Below are 7 crystals that contain zinc. For each one the table gives the mean nearest-neighbour distance and effective hole mass, as calculated with PBEsol in VASP 6.6.1.

| crystal | structure | mean nearest-neighbour distance (Å) | hole mass (mₑ) |
|---|---|---|---|
| Sc2ZnTe2Se2 | C2 | 2.549 | 1.42 |
| ZnHgS2 | Pmn2_1 | 2.374 | 0.19 |
| MgZnGaAgS4 | I-4 | 2.335 | 0.55 |
| LiZnPSe4 | I-4 | 2.299 | 0.71 |
| Zn3Be3TeSe3S2 | P31m | 2.240 | 0.45 |
| Hf2ZnHgO6 | R3 | 2.049 | 1.40 |
| MgZn2CdO4 | Ima2 | 1.978 | 0.55 |

Of all entries, Sc2ZnTe2Se2 has the largest mean nearest-neighbour distance at 2.549 Å, and MgZn2CdO4 has the smallest mean nearest-neighbour distance at 1.978 Å. For these crystals, mean nearest-neighbour distance and effective hole mass do not follow each other in any clear way.